The following table holds calculated minimum optical phonon frequency, density, volume per atom and shear modulus for 9 crystals of space group Cm. UPET was used with PET-OMat-S+D3(BJ) for all of them.

| crystal | min. optical phonon at Γ (cm⁻¹) | density (g/cm³) | volume per atom (Å³) | shear modulus (GPa) |
|---|---|---|---|---|
| Mo2TeSe3 | 25.9 | 7.342 | 21.0 | 34.24 |
| Bi6Te4Se3S2 | 34.1 | 7.603 | 30.1 | 16.84 |
| GaInTeSe | 35.2 | 5.350 | 30.3 | 12.67 |
| As4P3I3 | 40.2 | 5.063 | 25.4 | 14.49 |
| GaIn5Se5S | 41.3 | 5.279 | 28.1 | 16.06 |
| Al4Se3S | 48.8 | 3.302 | 23.7 | 17.80 |
| Al2InSb2As | 49.2 | 4.718 | 28.6 | 26.49 |
| Sn2Se3S | 65.8 | 5.593 | 25.1 | 19.03 |
| CaMgBr2Cl2 | 70.3 | 3.018 | 27.1 | 9.71 |

The minimum optical phonon frequency ranges from 25.9 cm⁻¹ for Mo2TeSe3 to 70.3 cm⁻¹ for CaMgBr2Cl2. The density and the minimum optical phonon frequency tend to move in opposite directions. There may be exceptions.

Not every pair follows the trend. For Sn2Se3S, the density is 5.593 g/cm³ and the minimum optical phonon frequency is 65.8 cm⁻¹. For As4P3I3, they are 5.063 g/cm³ and 40.2 cm⁻¹. So Sn2Se3S has the higher density but the higher minimum optical phonon frequency. Split the table into two groups. The 3 crystals that contain tellurium have a mean minimum optical phonon frequency of 31.7 cm⁻¹. The rest have a mean of 52.6 cm⁻¹. Keep in mind that some of these crystals exist only on paper. The calculations do not show which of them can be made.